Scope: 11 crystals of space group P-6m2 that contain gold. Quantities: formation energy, volume per atom and density. Method: r2SCAN, run in the unnamed plane-wave code. The mean atomic mass is given for reference. It comes from the formula, not from the calculations.

| crystal | mean atomic mass (u) | formation energy (eV/atom) | volume per atom (Å³) | density (g/cm³) |
|---|---|---|---|---|
| Au2PtIr | 195.3 | 0.2674 | 16.1 | 20.103 |
| InAu6Sn | 176.9 | −0.0582 | 18.9 | 15.527 |
| AgAu2Pt | 174.2 | −0.0083 | 16.8 | 17.236 |
| Au2PdPt | 173.9 | −0.0039 | 16.3 | 17.715 |
| InAu2Sb | 157.6 | −0.1683 | 22.9 | 11.441 |
| InAu2Sn | 156.9 | −0.2201 | 22.5 | 11.580 |
| Au2PdSn | 154.8 | −0.0122 | 20.7 | 12.388 |
| CuAuSn2 | 124.5 | −0.0765 | 20.7 | 9.967 |
| In3Ag4Au | 121.6 | 0.0380 | 20.3 | 9.925 |
| In3AuPd4 | 120.9 | −0.0295 | 18.7 | 10.745 |
| In3Cu4Au | 99.5 | 0.1889 | 17.6 | 9.399 |

Crystals with a larger volume per atom mostly have a lower formation energy. One exception is Au2PdSn against InAu6Sn: Au2PdSn has the larger volume per atom (20.7 Å³ against 18.9 Å³), yet its formation energy is higher (−0.0122 eV/atom against −0.0582 eV/atom).